## A table of elastic constant C12 and density for crystals that contain germanium

The table below lists the elastic constant C12 and density of 15 crystals that contain germanium, all calculated with LDA in the unnamed code.

```
crystal       structure  C12 (GPa)  density (g/cm³)
MgGeN2              R3m      99.59            4.464
GeS           rock salt       8.92            4.686
Nb4GeC3           P-43m     147.30            6.358
Si3GeSnC3          P3m1      87.84            4.759
GeTe          rock salt      -2.07            6.596
WGe2             I4/mmm     136.53           12.466
TaGeC2           P6_3mc     111.85            8.979
Cs2GeI5Br          I4mm       9.14            5.299
GeTe                R3m      19.45            6.513
Ag2GePbO4         P-3m1      60.44            7.981
MgGeO3              R-3     148.21            5.083
GeSn        zinc blende      40.59            5.718
LuNbSiGeO8        I-4m2      81.80            6.279
Ti2Pt2SiGe        P-4m2     104.94            9.796
Si7Ge8Sn          F-43m      52.83            4.315
```

Of all the crystals listed, WGe2 has the highest density (12.466 g/cm³) and Si7Ge8Sn the lowest density (4.315 g/cm³). No clear link between elastic constant C12 and density emerges from these rows. Splitting the table helps: the 3 entries that contain tin average 4.931 g/cm³ in density, the remaining ones 7.042 g/cm³. Densities from LDA are usually slightly too high, because the calculated volumes are slightly smaller than measured.